## Films that contain zinc compared by ionisation energy and electron affinity

We report here the ionisation energy and electron affinity of 12 films that contain zinc. Each value comes from an LDA calculation run in VASP.

| crystal | crystal structure | film | ionisation energy (eV) | electron affinity (eV) |
|---|---|---|---|---|
| ZnBi(001) | Pbca | 4.1 Å | 4.3 | 3.73 |
| ZnCdSb3I(010) | Cc | 15.0 Å | 5.0 | 4.58 |
| HgZnTe2(11-20) | R3m | 6.6 Å | 5.2 | 4.16 |
| ZnS(10-10) | P6_3mc | 7.5 Å | 5.2 | 4.29 |
| ZnSiAsP(11-20) | R3m | 7.7 Å | 5.4 | 4.93 |
| ZnCdPF(11-20) | P-6m2 | 6.1 Å | 5.7 | 4.69 |
| Zn3Hg3H2F10(100) | – | 10 Å, H at the surface | 5.9 | 5.61 |
| Mg2ZnCdO4(11-20) | P3m1 | 6.6 Å | 6.0 | 4.23 |
| Zn5Se2S3(11-20) | R3m | 7.6 Å | 6.1 | 3.77 |
| MgZn2S3(010) | Cm | 17.2 Å | 6.1 | 3.66 |
| MgZn3CdS5(11-20) | R3m | 3.8 Å | 6.3 | 3.77 |
| ZnHgF4(100) | Cmmm | 10.5 Å | 7.9 | 6.59 |

For these crystals, knowing the ionisation energy says little about the electron affinity. Of all entries, ZnBi(001) shows the lowest ionisation energy, 4.3 eV, and ZnHgF4(100) the highest, 7.9 eV. Zn3Hg3H2F10(100) and Mg2ZnCdO4(11-20) have nearly the same ionisation energy (5.9 eV and 6.0 eV), but their electron affinity differs clearly: 5.61 eV against 4.23 eV. The mean ionisation energy is 5.5 eV for the crystals outside the group of 3 that contain fluorine, and 6.5 eV within that group.